For this comparison I took 9 point defects in crystals that contain rubidium and calculated their defect formation energy, maximum shift of a host atom and outward shift of the neighbours with MACE-MPA-0, using MACE 0.3.16.

```
crystal    crystal structure                                                               defect  defect formation energy (eV)  max. shift of a host atom (Å)  mean outward shift of neighbours (Å)
Cs3RbCl4                Cmmm                                  Cs-on-Rb antisite, cell of 32 atoms                         −0.07                          0.049                                  0.05
RbKIBr                P4/mmm                                   Rb-on-K antisite, cell of 32 atoms                         −0.01                          0.065                                  0.05
CsRbH2                P4/mmm                                  Rb-on-Cs antisite, cell of 32 atoms                          0.07                          0.068                                 −0.06
Rb3NbO8                I-42m                          Rb vacancy (12-fold site), cell of 23 atoms                          3.41                          0.141                                  0.07
RbH                rock salt                                         Rb vacancy, cell of 31 atoms                          0.74                          0.163                                  0.16
RbLuSe2                 R-3m                                         Lu vacancy, cell of 27 atoms                          6.76                          0.223                                  0.22
CsRbGa2S4                 C2                                         Rb vacancy, cell of 31 atoms                          2.37                          0.444                                  0.13
RbMg2AsSe              I-4m2  As vacancy, −1% biaxial strain in the (001) plane, cell of 24 atoms                          2.77                          0.835                                  0.15
Rb2Sn2O3                R-3m                                         Sn vacancy, cell of 27 atoms                          2.30                          1.005                                  0.51
```

I see a general tendency for the maximum shift of a host atom to be larger when the outward shift of the neighbours is larger. It is a tendency, not a law. The tendency does not hold for the Rb vacancy in RbH compared with the Rb vacancy in CsRbGa2S4. Although the outward shift of the neighbours of the Rb vacancy in RbH is larger (0.16 Å against 0.13 Å), its maximum shift of a host atom, 0.163 Å, is smaller than the 0.444 Å of the Rb vacancy in CsRbGa2S4. A further case is the Lu vacancy in RbLuSe2 compared with the As vacancy in RbMg2AsSe. Here the Lu vacancy in RbLuSe2 has the larger outward shift of the neighbours (0.22 Å, against 0.15 Å for the As vacancy in RbMg2AsSe), and still its maximum shift of a host atom of 0.223 Å is smaller than the 0.835 Å I obtained for the As vacancy in RbMg2AsSe. The outward shifts of the neighbours range from −0.06 Å for the Rb-on-Cs antisite in CsRbH2 up to 0.51 Å for the Sn vacancy in Rb2Sn2O3. If I separate the 3 crystals that contain caesium from the others, their mean outward shift of the neighbours comes to 0.04 Å, compared with 0.19 Å. These are neutral defects, with energies counted for atoms exchanged with the pure elements.